What follows is a set of 10 crystals of space group P6_3/mmc that contain aluminium, with the maximum zone-centre phonon frequency without LO shift, mean nearest-neighbour distance and shear modulus of each worked out by calculation with PBEsol in GPAW 26.7.0.

```
crystal	max. phonon at Γ, no LO shift (cm⁻¹)	mean nearest-neighbour distance (Å)	shear modulus (GPa)
ScAl3C3	789	2.061	141
TiAlMo2C2	725	2.218	140
AlW3C2	665	2.228	109
TiNb2AlC2	671	2.265	135
Ti2AlB	616	2.356	75
Ta2Al3Ni	553	2.568	125
Ta2Al3Rh	535	2.611	109
Ta2Al3Pt	544	2.619	114
Ta2Al3Ir	547	2.626	113
Al	316	2.826	30
```

Where the maximum zone-centre phonon frequency without LO shift is higher, the shear modulus is usually higher as well. One pair that breaks the pattern is Ti2AlB and Ta2Al3Pt. Although Ti2AlB has a higher maximum zone-centre phonon frequency without LO shift (616 cm⁻¹, compared with 544 cm⁻¹ for Ta2Al3Pt), its shear modulus is lower (75 GPa, compared with 114 GPa). ScAl3C3 has the highest shear modulus in the table, 141 GPa, and Al the lowest shear modulus, 30 GPa. Those 4 crystals that contain carbon come out at 131 GPa for the mean shear modulus, and the remaining crystals at 94 GPa.